# Table of c-axis product of resistivity and mean free path, density of states near the Fermi level, elastic constant C13 and heat capacity at 300 K for crystals of two elements

The table below lists the c-axis product of resistivity and mean free path, density of states near the Fermi level, elastic constant C13 and heat capacity at 300 K of 7 crystals of two elements, calculated with PBEsol in VASP.

```
crystal,structure,c-axis product of resistivity and mean free path (×10⁻¹⁶ Ω m²),DOS within 0.2 eV of the Fermi level (states/eV per atom),C13 (GPa),isobaric heat capacity at 300 K (J/(K·mol of atoms))
Ni4Mo,I4/m,8.4,1.0,211.93,24.0
LaC2,I4/mmm,9.6,0.3,24.91,20.1
CuPt,WC type,12.7,0.4,139.83,24.8
PtPb,NiAs type,14.7,0.5,78.01,25.4
TaNi3,I4/mmm,16.5,0.4,186.65,23.8
MoC,WC type,18.4,0.2,178.16,17.4
MoGe2,I4/mmm,22.1,0.2,89.56,23.8
```

Among these crystals, PtPb shows the highest heat capacity at 300 K (25.4 J/(K·mol of atoms)), while MoC shows the lowest (17.4 J/(K·mol of atoms)). As a rule, though with some exceptions, the heat capacity at 300 K is higher for crystals whose density of states near the Fermi level is higher. Against this tendency, the heat capacity at 300 K of LaC2 is lower than that of MoGe2, 20.1 J/(K·mol of atoms) as opposed to 23.8 J/(K·mol of atoms), even though LaC2 has the higher density of states near the Fermi level of the two (0.3 states/eV per atom as opposed to 0.2 states/eV per atom).